# Lattice parameter a and density of crystals of space group P31m that contain nitrogen

The data set covers 10 crystals of space group P31m that contain nitrogen. For each of them it gives the lattice parameter a and density, calculated with PET-OMat-S using UPET 0.3.1.

| crystal | a (Å) | density (g/cm³) |
|---|---|---|
| GaIn5N6 | 6.0997 | 6.590 |
| TaVCN | 5.0231 | 10.581 |
| Al3Ga3As2PN3 | 6.2234 | 4.256 |
| Al2GaIn3N6 | 5.8155 | 5.675 |
| AlGa2In3N6 | 5.8513 | 6.016 |
| Sc3Al3Ga5BN12 | 5.5685 | 4.430 |
| Y2Ga3InN6 | 6.0333 | 5.513 |
| Al3B3SbP2N3 | 5.6353 | 3.740 |
| Al3GaB2N6 | 5.1291 | 3.900 |
| Al5GaP2N4 | 5.8811 | 3.250 |

The largest lattice parameter a in the table belongs to Al3Ga3As2PN3, at 6.2234 Å, and the smallest to TaVCN, at 5.0231 Å. Sorting the entries by lattice parameter a does not put them in any recognisable order of density.

Whether every crystal listed here can actually be made is not something these calculations show, and some are known only on paper.